**Maximum gap near the Fermi level, distance to the site's neighbours and maximum atomic spin moment of point defects in crystals that contain silicon**

This data set lists the maximum gap near the Fermi level, distance to the site's neighbours and maximum atomic spin moment of 10 point defects in crystals that contain silicon, all calculated with r2SCAN in the unnamed plane-wave code.

\begin{tabular}{lrrrrr}
\hline
crystal & crystal structure & defect & max. gap near the Fermi level (eV) & mean distance to neighbours (Å) & max. spin moment of an atom (μB) \\
\hline
SiO2 & I-42d & Sb-doped, cell of 48 atoms & 2.94 & 1.9820 & 0.2 \\
Y2Si2O7 & P2\_1/m & Sb-doped, cell of 44 atoms & 2.98 & 1.9604 & 0.2 \\
ZrSiO4 & I4\_1/amd & B-doped, cell of 48 atoms & 4.70 & 1.4808 & 0.2 \\
SiGe2Sn3N8 & Pm & Bi-doped, cell of 42 atoms & 0.32 & 2.1820 & 0.2 \\
Si3N4 & P6\_3/m & C-doped, cell of 28 atoms & 3.14 & 1.8028 & 0.4 \\
SiN2 & Pa-3 & Rh-doped, cell of 48 atoms & 3.61 & 1.9958 & 0.4 \\
ZnSiO3 & Imm2 & 8.33\% N & 1.63 & 1.8091 & 0.5 \\
SnSiO4 & Cmmm & 6.25\% N & 2.07 & 2.0568 & 0.7 \\
In2Si2O7 & C2/m & Ag-doped, cell of 33 atoms & 2.30 & 2.1981 & 0.8 \\
CdSiP2 & I-42d & Fe-doped, cell of 40 atoms & 0.77 & 2.4005 & 3.3 \\
\hline
\end{tabular}

Looking at the maximum gap near the Fermi level and the distance to the site's neighbours side by side, one tends to fall as the other rises. Compare Rh-doped SiN2 with ZnSiO3 with 8.33% N. Although Rh-doped SiN2 has the larger maximum gap near the Fermi level (3.61 eV, against 1.63 eV for ZnSiO3 with 8.33% N), its distance to the site's neighbours of 1.9958 Å is larger than the 1.8091 Å of ZnSiO3 with 8.33% N. Of all crystals in the table, B-doped ZrSiO4 has the largest maximum gap near the Fermi level (4.70 eV) and Bi-doped SiGe2Sn3N8 the smallest (0.32 eV).